### Table: mean nearest-neighbour distance and density of crystals of space group R3

The following table covers 17 crystals of space group R3. It shows their calculated mean nearest-neighbour distance and density, obtained with SevenNet-l3i5 in SevenNet. Keep in mind that the mean atomic mass is fixed by the formula. It is not an outcome of the calculations.

| crystal | mean nearest-neighbour distance (Å) | mean atomic mass (u) | density (g/cm³) |
|---|---|---|---|
| MgTi2CdO6 | 1.94 | 32.8 | 4.812 |
| CoNi2TeO6 | 1.99 | 40.0 | 6.128 |
| ScAlGaBiO6 | 2.00 | 44.7 | 6.631 |
| Na2TiWO6 | 2.01 | 37.4 | 5.329 |
| ZrHfZn2O6 | 2.02 | 49.6 | 6.846 |
| Sc3GaO6 | 2.03 | 30.1 | 4.352 |
| AlBiO3 | 2.04 | 56.8 | 7.516 |
| InNi2SbO6 | 2.04 | 45.0 | 6.504 |
| LiBiO3 | 2.07 | 52.8 | 6.634 |
| MnFeBi2O6 | 2.08 | 62.5 | 8.003 |
| Li2Nb2Se3O3 | 2.23 | 48.5 | 4.774 |
| Fe4Si3Ge | 2.31 | 47.5 | 6.962 |
| Co8Si7Ge | 2.33 | 46.3 | 6.937 |
| Al3Co4Si | 2.36 | 43.1 | 6.001 |
| SiGe7 | 2.44 | 67.1 | 5.205 |
| Fe4Co3 | 2.45 | 57.2 | 8.191 |
| InAgAu4 | 2.95 | 168.4 | 14.938 |

Compare the columns for mean atomic mass and mean nearest-neighbour distance. Where the mean atomic mass is higher, the mean nearest-neighbour distance is mostly larger too. AlBiO3 and Al3Co4Si go against this tendency. AlBiO3 has the higher mean atomic mass of the two (56.8 u and 43.1 u), but its mean nearest-neighbour distance of 2.04 Å is smaller than that of Al3Co4Si, which is 2.36 Å.